## Calculated band gap, formation energy and Fermi velocity for crystals that contain cadmium

Listed here are 6 crystals that contain cadmium together with their band gap, formation energy and Fermi velocity. The values were computed with r2SCAN in GPAW 26.7.0.

```json
[
  {"crystal": "CaCd", "structure": "CsCl type", "band gap (eV)": 0.0, "formation energy (eV/atom)": -0.371, "mean Fermi velocity (×10⁵ m/s)": 7.95},
  {"crystal": "ScCd2Ru", "structure": "Heusler", "band gap (eV)": 0.0, "formation energy (eV/atom)": -0.038, "mean Fermi velocity (×10⁵ m/s)": 3.39},
  {"crystal": "Zn2CdPb", "structure": "F-43m", "band gap (eV)": 0.0, "formation energy (eV/atom)": 0.287, "mean Fermi velocity (×10⁵ m/s)": 10.21},
  {"crystal": "CdAg2Pb", "structure": "F-43m", "band gap (eV)": 0.0, "formation energy (eV/atom)": 0.135, "mean Fermi velocity (×10⁵ m/s)": 10.81},
  {"crystal": "CdPd", "structure": "CsCl type", "band gap (eV)": 0.0, "formation energy (eV/atom)": -0.455, "mean Fermi velocity (×10⁵ m/s)": 8.39},
  {"crystal": "Mg2Cd", "structure": "antifluorite", "band gap (eV)": 0.0, "formation energy (eV/atom)": 0.046, "mean Fermi velocity (×10⁵ m/s)": 9.80}
]
```

- Of all entries, Zn2CdPb has the highest formation energy (0.287 eV/atom) and CdPd the lowest (-0.455 eV/atom).
- In general, the formation energy is higher where the Fermi velocity is higher.
- An exception is found in CdPd and ScCd2Ru: the Fermi velocity of CdPd is higher (8.39 ×10⁵ m/s against 3.39 ×10⁵ m/s), but its formation energy of -0.455 eV/atom is lower than the -0.038 eV/atom of ScCd2Ru.